Maximum gap near the Fermi level and distance to the site's neighbours of point defects in crystals that contain platinum

Table 1 gives calculated values of maximum gap near the Fermi level and distance to the site's neighbours for 9 point defects in crystals that contain platinum. The calculations used PBEsol and were run in VASP.

| crystal | crystal structure | defect | max. gap near the Fermi level (eV) | mean distance to neighbours (Å) |
|---|---|---|---|---|
| Sr4PtO6 | R-3c | Fe-doped, cell of 44 atoms | 0.7 | 1.95 |
| K2PtCl6 | Fm-3m | Cs-doped, cell of 36 atoms | 1.7 | 3.53 |
| KPt2S3 | R-3m | Se-doped, cell of 24 atoms | 1.1 | 2.46 |
| K2PtC2 | P-3m1 | Au-doped, cell of 30 atoms | 0.7 | 1.97 |
| Pt2SnS6 | – | Se-doped, sheet, cell of 27 atoms | 1.4 | 2.62 |
| LiPt2S3 | R-3m | 25% Co | 0.2 | 2.20 |
| PtSe2 | – | 8.33% In, sheet | 1.2 | 2.72 |
| NaPt2Se3 | P6_3mc | Sb-doped, cell of 24 atoms | 0.3 | 2.58 |
| PtSn2Se5S | – | 25% In, sheet | 0.8 | 2.71 |

Across the table, the maximum gap near the Fermi level is largest for Cs-doped K2PtCl6 and smallest for LiPt2S3 with 25% Co. The two values are 1.7 eV and 0.2 eV. Crystals with a larger maximum gap near the Fermi level tend to have a larger distance to the site's neighbours. One exception concerns Fe-doped Sr4PtO6 and LiPt2S3 with 25% Co. Of the two, Fe-doped Sr4PtO6 has the larger maximum gap near the Fermi level, at 0.7 eV compared with 0.2 eV. Its distance to the site's neighbours of 1.95 Å is nevertheless smaller than the 2.20 Å found for LiPt2S3 with 25% Co.